Calculated quantities: change in volume per atom, substitution energy and distance to the site's neighbours. Set: 13 boron-doped crystals. Method: MACE-MPA-0+D3(BJ). Program: MACE 0.3.16.

```
crystal    crystal structure                     defect  change in volume (%)  substitution energy (eV)  mean distance to neighbours (Å)
C                       Ia-3  B-doped, cell of 32 atoms                   0.4                       0.7                           1.6308
SiO2                  P3_121  B-doped, cell of 27 atoms                  -3.8                       3.7                           1.4764
LiC                     Immm  B-doped, cell of 32 atoms                   1.5                       2.0                           1.3792
CdGeP2                 I-42d  B-doped, cell of 32 atoms                  -3.5                       0.5                           2.0207
Na2PdC2                P-3m1  B-doped, cell of 30 atoms                   1.2                       1.1                           1.3846
CaGeN2                 I-42d  B-doped, cell of 32 atoms                  -2.9                       0.1                           1.6126
Mg2TiSiO6                 R3  B-doped, cell of 40 atoms                   2.2                       2.1                           2.1293
SiC              zinc blende  B-doped, cell of 32 atoms                   1.0                       1.8                           1.9108
MgSiO3                  Imm2  B-doped, cell of 30 atoms                  -0.9                       4.2                           1.8286
Si5SnC6                 P3m1  B-doped, cell of 48 atoms                   0.6                       1.6                           1.9375
Si3Sn2C5                 R3m  B-doped, cell of 30 atoms                  -1.9                       1.9                           1.8181
BaHgGeSe4               Ama2  B-doped, cell of 28 atoms                  -2.1                       1.0                           2.0747
InSe                   P-6m2  B-doped, cell of 32 atoms                  -1.5                       4.3                           2.2218
```

From these data, no systematic connection between distance to the site's neighbours and substitution energy can be stated. Distance to the site's neighbours ranges from 1.3792 Å for B-doped LiC to 2.2218 Å for B-doped InSe. A close match in distance to the site's neighbours between B-doped MgSiO3 and B-doped Si3Sn2C5 (1.8286 Å, 1.8181 Å) is accompanied by a clear difference in substitution energy (4.2 eV, 1.9 eV). The defects are neutral. Their energies refer to atoms exchanged with the pure elements.